**Crystals of three elements: Young's modulus, elastic constant C12, elastic constant C11 and minimum direct gap**

We run SIESTA 5.4.2 with RPBE on 11 crystals of three elements and report their calculated Young's modulus, elastic constant C12, elastic constant C11 and minimum direct gap in the table.

\begin{tabular}{lrrrr}
\hline
crystal & Young's modulus (GPa) & C12 (GPa) & C11 (GPa) & minimum direct gap (eV) \\
\hline
Hf2SN2 (P6\_3/mmc) & 182 & 153.9 & 274 & 2.01 \\
ScAlO3 (R3c) & 247 & 150.1 & 351 & 4.73 \\
ScInO3 (R32) & 164 & 127.4 & 255 & 2.80 \\
B2PN (P3m1) & 419 & 87.9 & 427 & 0.97 \\
ZrSnO3 (cubic perovskite) & 185 & 86.8 & 268 & 1.82 \\
ZrGeO3 (cubic perovskite) & 184 & 86.8 & 297 & 1.83 \\
In4AsP3 (P-43m) & 74 & 39.6 & 80 & 0.21 \\
CdPb2Se3 (P-3m1) & 50 & 33.9 & 67 & 0.76 \\
Zn2SeS (P-4m2) & 64 & 29.5 & 101 & 1.72 \\
Cd2SeS (P-4m2) & 44 & 28.5 & 78 & 0.91 \\
Cd2TeS (R3m) & 37 & 25.2 & 57 & 0.16 \\
\hline
\end{tabular}

The minimum direct gap ranges from 0.16 eV for Cd2TeS to 4.73 eV for ScAlO3. Crystals with a larger minimum direct gap mostly have a higher elastic constant C12 as well. An exception is Zn2SeS, whose minimum direct gap of 1.72 eV is larger than that of In4AsP3 (0.21 eV), while its elastic constant C12, 29.5 GPa, is lower than that of In4AsP3, 39.6 GPa. For the 4 crystals that contain oxygen, the mean minimum direct gap is 2.79 eV, while the remaining crystals average 0.96 eV.